The table lists gap between filled and empty levels and maximum atomic spin moment for 17 point defects in crystals that contain calcium, all calculated with HSE06 in the unnamed plane-wave code. The crystal structures were relaxed beforehand with another method, r2SCAN.

| crystal | crystal structure | defect | gap between filled and empty levels (eV) | max. spin moment of an atom (μB) |
|---|---|---|---|---|
| CaCl2O4 | – | Cl vacancy, sheet, cell of 27 atoms | 2.88 | 0.35 |
| Ca2VO3 | C2/m | O vacancy (next to 3 Ca and 3 V), cell of 47 atoms | 2.66 | 2.39 |
| CaTiO3 | Pnma | V-doped, cell of 40 atoms | 2.54 | 0.83 |
| CaFe2Si4O12 | C2 | N-doped, cell of 38 atoms | 2.18 | 4.08 |
| CaV2O5 | Pmmn | In-doped, cell of 32 atoms | 1.86 | 0.79 |
| CaAl2O4 | P2_1/m | Sc-doped, cell of 28 atoms | 1.73 | 0.64 |
| CaGa2O4 | spinel | Ca vacancy, cell of 27 atoms | 1.61 | 0.49 |
| CaSO4 | Cmcm | Ag-doped, cell of 48 atoms | 1.57 | 0.57 |
| Ba2CaMoO6 | I4/m | Ba vacancy, cell of 29 atoms | 1.47 | 0.71 |
| CaFeSeO | Pnma | Ca vacancy, cell of 31 atoms | 0.74 | 3.75 |
| CaMoO4 | I4_1/a | V-doped, cell of 48 atoms | 0.64 | 0.25 |
| Ca2SnO4 | Pbam | Ga-doped, cell of 56 atoms | 0.50 | 0.25 |
| Ca2Ga2O5 | Ima2 | Zn-doped, cell of 36 atoms | 0.42 | 0.19 |
| CaO2 | C2/c | Na-doped, cell of 54 atoms | 0.26 | 0.16 |
| CaWO4 | I4_1/a | Sc-doped, cell of 48 atoms | 0.00 | 0.20 |
| Ba2CaWO6 | I4/m | K-doped, cell of 30 atoms | 0.00 | 0.09 |
| Ca2Nb2O7 | Fd-3m | Sn-doped, cell of 44 atoms | 0.00 | 0.25 |

Crystals with a larger maximum atomic spin moment mostly have a larger gap between filled and empty levels as well, though not without exceptions. The Ca vacancy in CaFeSeO runs against this: its maximum atomic spin moment is larger than that of the Cl vacancy in CaCl2O4 (3.75 μB against 0.35 μB), yet its gap between filled and empty levels, 0.74 eV, is smaller than the 2.88 eV of the Cl vacancy in CaCl2O4.